Results for crystals of space group P-6m2: density of states near the Fermi level and mean nearest-neighbour distance

Using VASP and optB88-vdW, we obtained the density of states near the Fermi level and mean nearest-neighbour distance of 18 crystals of space group P-6m2, listed in the table that follows.

```
crystal    DOS within 0.2 eV of the Fermi level (states/eV per atom)  mean nearest-neighbour distance (Å)
ZnAgSi                                                         0.232                               2.6047
NbPt6Mo                                                        0.598                               2.7518
TaCo6W                                                         1.020                               2.4813
TaSnS4                                                         0.551                               2.5577
Li6GaCu                                                        0.384                               2.7245
HfNbN2                                                         0.451                               2.2653
NbCrN2                                                         0.662                               2.1198
TiSnS4                                                         0.527                               2.5505
Al2B2SbN3                                                      0.504                               2.1852
ZrNb3N4                                                        0.230                               2.2194
Au3Pt                                                          0.393                               2.8739
ZnCdSi                                                         0.422                               2.6178
NbMoN2                                                         0.475                               2.2056
Zn3Pt                                                          0.375                               2.6761
TiNbAlC                                                        0.349                               2.3243
Li6AlCu                                                        0.392                               2.7656
TaInSe4                                                        0.812                               2.7027
ScV2BrN2                                                       0.777                               2.1148
```

The mean nearest-neighbour distance and the density of states near the Fermi level do not appear to be related in any systematic way here. Li6GaCu (2.7245 Å) and TaInSe4 (2.7027 Å) match closely in mean nearest-neighbour distance. Their density of states near the Fermi level, however, is 0.384 states/eV per atom and 0.812 states/eV per atom, respectively.